This table gives 10 point defects in crystals that contain tungsten and their maximum gap near the Fermi level, distance to the site's neighbours and change in volume per atom. All values come from r2SCAN+D3(BJ) calculations run in VASP.

```
crystal    crystal structure                      defect  max. gap near the Fermi level (eV)  mean distance to neighbours (Å)  change in volume (%)
W2Se3S                  P3m1  Sb-doped, cell of 24 atoms                               0.344                             2.61                   4.2
WMoTeS3                 P3m1  Sb-doped, cell of 24 atoms                               0.253                             2.57                   4.0
WMoS4                  P-6m2                      25% Cl                               0.264                             2.56                   1.7
W4Se5S3                 P3m1                    16.7% As                               0.224                             2.56                   0.4
WMoSeS3                   Cm  Re-doped, cell of 24 atoms                               0.486                             2.41                  −0.1
WMo3Se3S5                 Pm  As-doped, cell of 24 atoms                               0.745                             2.53                  −0.2
WSeS                    P3m1                    8.33% As                               0.426                             2.52                  −0.5
WMo3S8                  Pmm2   P-doped, cell of 24 atoms                               0.435                             2.41                  −0.8
W2Mo2Se7S                 Pm  As-doped, cell of 24 atoms                               0.700                             2.51                  −0.9
WMo3Se4S4                R3m   P-doped, cell of 24 atoms                               0.494                             2.41                  −1.9
```

The maximum gap near the Fermi level and the change in volume per atom tend to move in opposite directions. A larger maximum gap near the Fermi level usually goes with a smaller change in volume per atom. Compare Sb-doped W2Se3S and W4Se5S3 with 16.7% As. The maximum gap near the Fermi level is 0.344 eV for Sb-doped W2Se3S and 0.224 eV for W4Se5S3 with 16.7% As. The change in volume per atom is 4.2 % for Sb-doped W2Se3S and 0.4 % for W4Se5S3 with 16.7% As. So Sb-doped W2Se3S has the larger maximum gap near the Fermi level but the larger change in volume per atom. Averaged over the 7 crystals that contain selenium, the maximum gap near the Fermi level is 0.488 eV. Averaged over the others, it is 0.317 eV. The maximum gap near the Fermi level ranges from 0.224 eV for W4Se5S3 with 16.7% As to 0.745 eV for As-doped WMo3Se3S5.